Table: lattice parameter a and Debye temperature of crystals of the Cu3Au type

For 10 crystals of the Cu3Au type, the table lists lattice parameter a and Debye temperature. These are calculated values, obtained with PBEsol in VASP.

```
crystal   a (Å)  elastic Debye temperature (K)
Cd3Pb    4.5626                         118.95
MgIn3    4.5684                         142.91
LiLa3    4.9962                         143.43
MgAu3    4.0745                         183.02
Pt3Sn    4.0057                         259.94
Cu3Ir    3.6458                         327.85
ZrIr3    3.9353                         404.37
Co3Ir    3.5481                         494.04
Ti3Al    4.0005                         527.06
Ni3Si    3.4606                         578.41
```

Broadly, the larger the lattice parameter a, the lower the Debye temperature, though the rule is not strict. Take LiLa3 and Cd3Pb, which do not fit: the lattice parameter a of LiLa3 is larger (4.9962 Å, against 4.5626 Å for Cd3Pb), whilst its Debye temperature is higher (143.43 K, against 118.95 K). Ni3Si has the highest Debye temperature in the table, at 578.41 K, and Cd3Pb the lowest, at 118.95 K.